**Computed band gap and effective electron mass of selected crystals that contain selenium**

The table lists the band gap and effective electron mass of 12 crystals that contain selenium, calculated with revTPSS in VASP. All structures used here had first been relaxed with PBE. The column for mean atomic mass follows from the formula of each crystal and does not depend on the calculations.

| crystal | band gap (eV) | mean atomic mass (u) | electron mass (mₑ) |
|---|---|---|---|
| Rb3NbSe4 (I-42m) | 2.2 | 83.1 | 1.31 |
| Sr4TeSe3 (Pm-3m) | 2.1 | 89.4 | 0.37 |
| Ba2Sr2TeSe3 (P4/mmm) | 2.0 | 101.8 | 0.39 |
| Ba4TeSe3 (Pm-3m) | 1.9 | 114.2 | 0.40 |
| Ga2CdSe4 (I-4) | 1.5 | 81.1 | 0.15 |
| Pb6Se5S (Cm) | 1.3 | 139.2 | 0.25 |
| CaSnSe2 (R-3m) | 1.0 | 79.2 | 0.21 |
| Cs2Se3 (Cmc2_1) | 0.9 | 100.5 | 0.54 |
| Zn7Te5Se2 (R3m) | 0.7 | 89.5 | 0.10 |
| Cd3TeSeS (Imm2) | 0.6 | 96.0 | 0.08 |
| Cs4Te5Se (Cm) | 0.6 | 124.9 | 0.42 |
| Sc2Sb2Te3Se3 (Pm) | 0.4 | 95.3 | 0.45 |

In this table, the mean atomic mass and the effective electron mass show no clear relation. Rb3NbSe4 has the largest effective electron mass in the table, 1.31 mₑ, and Cd3TeSeS has the smallest, 0.08 mₑ.